Results for crystals of three elements: density and volume per atom

SIESTA was used with LDA to calculate the density and volume per atom of 19 crystals of three elements. The table gives the results. The mean atomic mass is not a calculated result. It follows from the formula.

| crystal | density (g/cm³) | mean atomic mass (u) | volume per atom (Å³) |
|---|---|---|---|
| AuBiTe2 (P3m1) | 7.76 | 165 | 35.3 |
| Cd6Se5S (P3m1) | 5.78 | 92 | 26.4 |
| SbSBr (Pnma) | 5.24 | 78 | 24.7 |
| Pt2Te3S (P3m1) | 10.11 | 134 | 22.0 |
| HfSeS (C2/m) | 7.28 | 97 | 22.0 |
| Zn6Se5S (P3m1) | 5.36 | 68 | 21.1 |
| ZrWO5 (I4mm) | 4.40 | 51 | 19.2 |
| Mg2CdAg (Heusler) | 6.15 | 67 | 18.1 |
| WMo2S6 (P-6m2) | 6.01 | 63 | 17.4 |
| BaSr3O4 (Pm-3m) | 5.56 | 58 | 17.3 |
| Hg3Os4Si3 (C2/m) | 14.51 | 145 | 16.6 |
| ScRuP (P-62m) | 6.83 | 59 | 14.4 |
| Ru6SiGe2 (P-6) | 10.49 | 87 | 13.7 |
| ZrHf3N4 (Pm-3m) | 12.62 | 85 | 11.2 |
| TaNb2C3 (R32) | 9.97 | 67 | 11.2 |
| MgZrN2 (R-3m) | 5.34 | 36 | 11.2 |
| InB3N4 (C2/m) | 4.09 | 25 | 10.3 |
| Mg3ZnO4 (Pm-3m) | 4.56 | 25 | 9.2 |
| Li7TaO6 (R3) | 4.34 | 23 | 8.9 |

Where the volume per atom is larger, the mean atomic mass is mostly higher too. ZrWO5 and ZrHf3N4 break the tendency. With 19.2 Å³, the volume per atom of ZrWO5 is larger than the 11.2 Å³ of ZrHf3N4. Its mean atomic mass, 51 u, is lower than the 85 u of ZrHf3N4. Of the crystals listed, 3 contain nitrogen. Their volume per atom averages 10.9 Å³, against 18.6 Å³ for the others.